# Computed volume per atom and formation energy of crystals that contain tellurium

This entry collects volume per atom and formation energy of 13 crystals that contain tellurium, each obtained with PBEsol in the unnamed code.

| crystal | structure | volume per atom (Å³) | formation energy (eV/atom) |
|---|---|---|---|
| CdPb4Te5 | I4/m | 32.14 | −0.3408 |
| ZnCd2Te3 | Imm2 | 31.93 | −0.3831 |
| Sn2Pb4Te3Se3 | Cm | 30.18 | −0.4115 |
| Zn3Hg3Te4Se2 | P3m1 | 29.21 | −0.2826 |
| Pb4TeS3 | R-3m | 27.46 | −0.5020 |
| Tl2TeS4 | I4/m | 26.58 | −0.0689 |
| In2GeTe2S2 | I-4m2 | 25.89 | −0.1794 |
| CoSb6Te2 | P-62m | 25.61 | 0.1323 |
| Ta4FeTe4Se4 | F-43m | 24.04 | −0.4728 |
| TlCu2Te2 | I4/mmm | 23.50 | −0.1211 |
| Ge8Te4Se3S | C2/m | 23.22 | −0.1551 |
| HfTiTe2 | P-62m | 21.71 | −0.7161 |
| Ge4TeS3 | R-3m | 20.59 | −0.2130 |

The table gives no sign of a systematic relation between formation energy and volume per atom. Among these crystals, the highest formation energy belongs to CoSb6Te2 and the lowest formation energy to HfTiTe2.